The table below lists the formation energy, minimum direct gap and volume per atom of 13 crystals that contain indium, which I calculated with PBEsol in Quantum ESPRESSO.

| crystal | structure | formation energy (eV/atom) | minimum direct gap (eV) | volume per atom (Å³) |
|---|---|---|---|---|
| ScInSi2O7 | C2 | -2.8037 | 3.6 | 11.731 |
| ScInBi2O6 | R-3 | -1.8786 | 2.8 | 14.230 |
| Al5InN6 | Cm | -1.2204 | 2.6 | 11.228 |
| Ga3InO6 | R3 | -1.8456 | 2.3 | 10.389 |
| KInS2 | R-3m | -0.9495 | 2.1 | 23.507 |
| Sc2AlInN4 | R3m | -1.2745 | 1.5 | 10.790 |
| InTl2Br3 | Cmmm | -0.8291 | 1.1 | 29.665 |
| AlInO3 | I4/mcm | -2.2027 | 0.9 | 9.903 |
| InAgPt3O8 | R3m | -0.6992 | 0.7 | 12.671 |
| Sc2GaInN4 | P4/mmm | -0.9640 | 0.6 | 11.226 |
| GaIn2P3 | P3m1 | -0.2391 | 0.5 | 23.642 |
| Al2In2BAs5 | Cm | -0.1416 | 0.3 | 22.631 |
| AlIn5N6 | Cm | -0.2464 | 0.1 | 14.489 |

Of all entries, InTl2Br3 comes out with the largest volume per atom (29.665 Å³). The smallest volume per atom is that of AlInO3, at 9.903 Å³. On the whole, the formation energy is higher where the volume per atom is larger. One pair that does not fit is ScInBi2O6 (volume per atom 14.230 Å³, formation energy -1.8786 eV/atom) and Sc2GaInN4 (volume per atom 11.226 Å³, formation energy -0.9640 eV/atom). The volume per atom of ScInBi2O6 is larger, and still its formation energy is lower. The 5 crystals that contain oxygen have a mean volume per atom of 11.785 Å³, the others one of 18.397 Å³. The volume per atom is almost equal for ScInBi2O6 and AlIn5N6, 14.230 Å³ against 14.489 Å³, yet the formation energy differs clearly, -1.8786 eV/atom against -0.2464 eV/atom.